### Calculated mean nearest-neighbour distance and density of crystals that contain arsenic

This table gives calculated mean nearest-neighbour distance and density for 11 crystals that contain arsenic. The calculations used PBE+D4 and were run in CP2K. Unlike the other columns, the mean atomic mass needs no calculation. The formula gives it.

<table>
<tr><th>crystal</th><th>structure</th><th>mean nearest-neighbour distance (Å)</th><th>mean atomic mass (u)</th><th>density (g/cm³)</th></tr>
<tr><td>GaIn2As3</td><td>P3m1</td><td>2.555</td><td>87</td><td>5.4</td></tr>
<tr><td>GaIn6As5P2</td><td>R3m</td><td>2.573</td><td>85</td><td>5.2</td></tr>
<tr><td>Ga3As2P</td><td>P3m1</td><td>2.406</td><td>65</td><td>4.9</td></tr>
<tr><td>AlGa2SbAs2</td><td>I-4m2</td><td>2.505</td><td>73</td><td>4.9</td></tr>
<tr><td>CaIn2AsP</td><td>P6_3mc</td><td>2.725</td><td>75</td><td>4.8</td></tr>
<tr><td>B4SbAsP2</td><td>R3m</td><td>1.997</td><td>38</td><td>4.6</td></tr>
<tr><td>Al2GaAs3</td><td>P3m1</td><td>2.455</td><td>58</td><td>4.2</td></tr>
<tr><td>Al3GaSb2AsP</td><td>Pm</td><td>2.470</td><td>63</td><td>4.1</td></tr>
<tr><td>Al3GaAs3P</td><td>Amm2</td><td>2.418</td><td>51</td><td>3.8</td></tr>
<tr><td>Ca4Cd4As3PCl4</td><td>P-6m2</td><td>2.677</td><td>63</td><td>3.7</td></tr>
<tr><td>NaLi2As</td><td>Heusler</td><td>2.767</td><td>28</td><td>2.8</td></tr>
</table>

GaIn2As3 has the highest density in the table, at 5.4 g/cm³. NaLi2As has the lowest density, at 2.8 g/cm³. Crystals with a higher mean atomic mass tend to have a higher density as well.

Ca4Cd4As3PCl4 and B4SbAsP2 run the other way. The mean atomic mass of Ca4Cd4As3PCl4, at 63 u, is higher than the 38 u of B4SbAsP2, yet the density of Ca4Cd4As3PCl4 is lower, at 3.7 g/cm³ against 4.6 g/cm³. With a volume per atom of 28.213 Å³ against 13.494 Å³, Ca4Cd4As3PCl4 is less dense than B4SbAsP2. That is enough to make up for its heavier atoms. In the table, 3 crystals contain indium. Their mean density is 5.1 g/cm³, compared with 4.1 g/cm³ for the rest.